Computed elastic constant C33, elastic constant C13, Debye temperature and maximum zone-centre phonon frequency without LO shift of crystals of four elements

What you see in the table are the elastic constant C33, elastic constant C13, Debye temperature and maximum zone-centre phonon frequency without LO shift of 15 crystals of four elements, calculated with PET-MAD-S 1.6 using UPET 0.3.1.

```
crystal      structure  C33 (GPa)  C13 (GPa)  elastic Debye temperature (K)  max. phonon at Γ, no LO shift (cm⁻¹)
Ga5BAs2N4         P3m1        295      78.54                            499                                868.13
Hf2TaSi3C6        P3m1        421      91.11                            488                                850.89
Al6SbAs3N2        P3m1        182      52.18                            350                                726.27
Nb5MoP3C3         P3m1        395     181.81                            549                                637.50
TiVCN           P4/mmm        507     106.35                            812                                611.33
Na2Be2SbAs       P-6m2         43       6.82                            347                                604.31
ZrHfCN          P4/mmm        508      68.82                            570                                497.46
Nb2Mo2Si7Ge       P4mm        426      68.08                            680                                413.45
Li2AlGaTe4         I-4         42      23.71                            194                                326.85
GaIn4Sb2P3         R3m        111      32.88                            244                                323.27
LuMgCuAs2         P3m1         91      35.04                            309                                309.23
MgZnSnSe4          I-4         49      27.90                            216                                281.15
Cs2Rb2PI          R-3m         10       5.72                             89                                169.77
CsSr2AsI2        P-6m2         38      16.46                            132                                166.12
CsGeI2Br        P4/mmm         44      10.82                            157                                 65.80
```

The elastic constant C13 spans from 5.72 GPa for Cs2Rb2PI up to 181.81 GPa for Nb5MoP3C3. Roughly speaking, the crystals that have the higher elastic constant C33 are also the ones with the higher elastic constant C13, though there are exceptions. One pair that breaks the pattern is ZrHfCN and Nb5MoP3C3. The elastic constant C33 of ZrHfCN is 508 GPa and that of Nb5MoP3C3 is 395 GPa, yet the elastic constant C13 of ZrHfCN, 68.82 GPa, is lower than the 181.81 GPa of Nb5MoP3C3.